The table below gives the distance to the site's neighbours, change in volume per atom and substitution energy of 7 point defects in crystals that contain sulfur, as calculated with PBE+D3(BJ) in the unnamed code.

```
crystal,crystal structure,defect,mean distance to neighbours (Å),change in volume (%),substitution energy (eV)
TaWSe3S,P3m1,"Cl-doped, cell of 24 atoms",2.5656,0.39,-0.398
ZrTiSe2S2,P3m1,"I-doped, cell of 36 atoms",2.9529,2.48,0.538
Al4Se3S,P3m1,"Zn-doped, cell of 32 atoms",2.4587,-1.29,1.106
NbWS4,P-6m2,"Cl-doped, cell of 24 atoms",2.4816,-1.35,0.821
Mo4TeSe4S3,Pm,"P-doped, cell of 24 atoms",2.4169,-1.55,1.158
ZrVS4,P-6m2,"P-doped, +1% biaxial strain in the (0001) plane, cell of 24 atoms",2.5579,-1.33,2.500
LiTi3S6,P-3m1,"Hf-doped, cell of 30 atoms",2.4988,2.12,-0.550
```

Of all crystals listed, P-doped ZrVS4 has the highest substitution energy, at 2.500 eV, and Hf-doped LiTi3S6 the lowest, at -0.550 eV. A tendency can be seen for the substitution energy to be lower where the change in volume per atom is larger.

An exception is seen with I-doped ZrTiSe2S2 and Cl-doped TaWSe3S: I-doped ZrTiSe2S2 has the larger change in volume per atom (2.48 % against 0.39 %), yet its substitution energy (0.538 eV) is higher than that of Cl-doped TaWSe3S (-0.398 eV). The change in volume per atom is almost equal for Cl-doped NbWS4 (-1.35 %) and P-doped ZrVS4 (-1.33 %), whereas the substitution energy differs clearly, at 0.821 eV against 2.500 eV. All defects are neutral, and the energies given are for atoms exchanged with the pure elements.